Below are the surface energy and work function for 13 films that contain platinum. All values were calculated with PBE using SIESTA 5.4.2.

```
crystal          crystal structure    film  surface energy (J/m²)  work function (eV)
AuPt3(001)                    C2/c   6.9 Å                  1.583                5.61
VPt2(001)                     Immm   4.2 Å                  2.486                5.22
Pt2Ir(001)                    Immm  16.7 Å                  2.206                5.15
Ni4Pt3(100)                   C2/m  10.7 Å                  2.283                5.08
Ni3Pt(111)              Cu3Au type   6.3 Å                  2.115                4.90
NiCu2Pt(010)                  C2/m   5.3 Å                  2.264                4.43
FeNiPtMo(110)                 P4mm   5.7 Å                  2.555                4.43
TiAl2CoPt2(010)               Amm2   7.8 Å                  1.876                4.17
Al2Pt(100)                  I4/mcm   9.1 Å                  1.476                4.11
Ti2ZnPt(110)                  P4mm   9.1 Å                  1.736                3.76
PtRhPb4(110)                  Cmme   7.6 Å                  0.644                3.76
Mg2PdPt(010)                  C2/m   7.5 Å                  1.222                3.26
Rb2PtS2(100)                  Immm   5.5 Å                  0.884                2.90
```

A higher surface energy mostly goes with a larger work function in this table. FeNiPtMo(110) goes against this tendency. Its surface energy is higher than that of AuPt3(001) (2.555 J/m² against 1.583 J/m²), yet its work function, 4.43 eV, is smaller than the 5.61 eV of AuPt3(001).

A mean surface energy of 2.304 J/m² is found for the 4 crystals that contain nickel, and one of 1.568 J/m² for the others. The surface energy ranges from 0.644 J/m² for PtRhPb4(110) to 2.555 J/m² for FeNiPtMo(110).